Calculated electronic permittivity, mean nearest-neighbour distance and maximum zone-centre phonon frequency without LO shift for crystals of space group R3m that contain oxygen

For 11 crystals of space group R3m that contain oxygen, we calculated the electronic permittivity, mean nearest-neighbour distance and maximum zone-centre phonon frequency without LO shift with PBEsol, using VASP 6.6.1. The results are collected in the table that follows.

```
crystal    electronic relative permittivity  mean nearest-neighbour distance (Å)  max. phonon at Γ, no LO shift (cm⁻¹)
TlNO3                                 3.264                                 1.59                                1337.6
KPCO                                  2.658                                 1.73                                1794.0
LiBrO3                                2.897                                 1.73                                 799.0
AlGaO3                                3.813                                 1.89                                 769.2
MgAlInO4                              3.642                                 1.94                                 704.4
Ga2O3                                 4.381                                 1.95                                 692.1
HfTiPb2O6                             6.901                                 2.06                                 809.0
ZrSnO3                                5.978                                 2.06                                 584.0
LuScO3                                4.313                                 2.07                                 623.7
SrHfO3                                4.424                                 2.19                                 597.3
BaSrHf2O6                             4.578                                 2.23                                 845.9
```

As a rule of thumb, the electronic permittivity follows the mean nearest-neighbour distance here. A crystal whose mean nearest-neighbour distance is larger mostly has an electronic permittivity that is higher. The tendency does not hold everywhere. Compared with HfTiPb2O6, SrHfO3 has a larger mean nearest-neighbour distance (2.19 Å against 2.06 Å) but a lower electronic permittivity (4.424 against 6.901). No crystal here exceeds HfTiPb2O6 in electronic permittivity, which reaches 6.901, and none falls below KPCO, at 2.658.

It is worth keeping in mind that such calculations cannot tell whether every one of these crystals can be produced. Some of them are known only from theory.